### Calculated lattice parameter c, volume per atom and Fermi velocity of crystals with the hcp structure

The table below collects the lattice parameter c, volume per atom and Fermi velocity of 8 crystals with the hcp structure, all of them calculated with SCAN in GPAW.

| crystal | c (Å) | volume per atom (Å³) | mean Fermi velocity (×10⁵ m/s) |
|---|---|---|---|
| Sb | 5.2337 | 26.362 | 11.54 |
| Zr | 5.1539 | 23.302 | 3.28 |
| Hf | 4.9906 | 21.685 | 4.00 |
| Au | 4.8668 | 17.471 | 13.46 |
| Al | 4.8270 | 16.417 | 15.22 |
| Pd | 4.6004 | 14.931 | 2.63 |
| Os | 4.2484 | 13.479 | 8.70 |
| Cu | 4.1575 | 11.409 | 10.53 |

Here the lattice parameter c and the volume per atom place the crystals in precisely the same sequence. Of the crystals listed, Sb has the largest volume per atom, 26.362 Å³, and Cu the smallest, at 11.409 Å³.